# The elastic constant C44, Poisson's ratio, maximum zone-centre phonon frequency without LO shift and Grüneisen parameter of crystals that contain yttrium

We collect here the elastic constant C44, Poisson's ratio, maximum zone-centre phonon frequency without LO shift and Grüneisen parameter of 13 crystals that contain yttrium. PBEsol calculations in Quantum ESPRESSO 7.5 provide every value.

```
crystal               C44 (GPa)  Poisson's ratio  max. phonon at Γ, no LO shift (cm⁻¹)  Grüneisen parameter at 300 K
NaYO2 (R-3m)               35.1             0.24                                475.47                         1.418
Y3PbC (Pm-3m)              57.6             0.20                                417.33                         1.329
YCu5 (P6/mmm)              53.5             0.32                                288.10                         1.784
YCu2Pb (Heusler)           40.3             0.34                                170.20                         2.086
YAg2 (I4/mmm)              37.3             0.33                                176.10                         1.898
KYSe2 (R-3m)               24.9             0.24                                210.80                         1.366
YZnPb (half-Heusler)       11.8             0.37                                176.12                         2.035
YRu2Si2 (I4/mmm)           76.2             0.28                                402.09                         1.422
YRu2Ge2 (I4/mmm)           57.8             0.32                                295.72                         1.540
YAl2 (cubic Laves)         58.2             0.20                                397.90                         1.468
YSc2N3 (P-3m1)            148.5             0.20                                613.40                         1.815
YInPd2 (Heusler)           43.6             0.37                                175.22                         2.496
YGa2 (P6/mmm)              63.5             0.21                                276.33                         1.506
```

The table shows a tendency for the Poisson's ratio to increase along with the Grüneisen parameter. YSc2N3 and YRu2Si2 run against this trend: YSc2N3 has the larger Grüneisen parameter (1.815 against 1.422), yet its Poisson's ratio is lower, 0.20 against 0.28. The Grüneisen parameter ranges from 1.329 for Y3PbC to 2.496 for YInPd2.